Values of elastic constant C11, melting point, lattice parameter a and longitudinal speed of sound for 7 crystals of the CsCl type are given below. They were calculated with VASP at the r2SCAN level. Melting was simulated with a machine-learned potential, and the result corrected to r2SCAN.

| crystal | C11 (GPa) | melting point (K) | a (Å) | longitudinal speed of sound (km/s) |
|---|---|---|---|---|
| RbAu | 25.4 | 655.1 | 4.099 | 2.0 |
| CsBr | 30.7 | 744.2 | 4.325 | 2.5 |
| CsCl | 37.5 | 734.3 | 4.142 | 2.9 |
| KBr | 45.8 | 570.1 | 3.975 | 3.2 |
| MgRh | 196.5 | 1704.2 | 3.088 | 5.5 |
| AlPd | 213.0 | 1786.6 | 3.052 | 5.7 |
| AlRu | 350.4 | 2609.1 | 2.984 | 6.9 |

The highest longitudinal speed of sound is found for AlRu, with 6.9 km/s. The lowest is found for RbAu, with 2.0 km/s. The order by elastic constant C11 and the order by longitudinal speed of sound are identical, with no exception.